Below are the density and band gap for 15 crystals of space group Pm. I computed every value with LDA in CP2K.

| crystal | density (g/cm³) | band gap (eV) |
|---|---|---|
| Al2GaInSbAs3 | 4.855 | 0.0 |
| Bi3Sb | 9.399 | 0.0 |
| Cd3Ni4Si3 | 7.706 | 0.0 |
| Si3Ge3Sn2 | 4.771 | 0.0 |
| Si3C | 2.778 | 0.0 |
| Hg6Sn2TeSe7 | 9.379 | 0.0 |
| TiMoS4 | 4.463 | 0.0 |
| InBi2SbTe4S2 | 7.043 | 0.3 |
| In4TeSeS2 | 5.995 | 0.3 |
| Al8Se7S | 3.520 | 1.0 |
| Y2AlGa3In2N8 | 5.787 | 1.1 |
| Si2GeSn3N8 | 5.426 | 1.8 |
| AlGa5N6 | 5.758 | 2.2 |
| TiCdH2O4 | 5.162 | 2.3 |
| GaAlN2 | 4.843 | 3.1 |

I get the lowest density for Si3C (2.778 g/cm³) and the highest density for Bi3Sb (9.399 g/cm³). There is no clear trend linking the band gap to the density across these rows. I split the table: the 3 crystals that contain tellurium average 7.472 g/cm³ in density, the remaining ones 5.372 g/cm³.

I expect these LDA band gaps to be on the low side compared with measurements.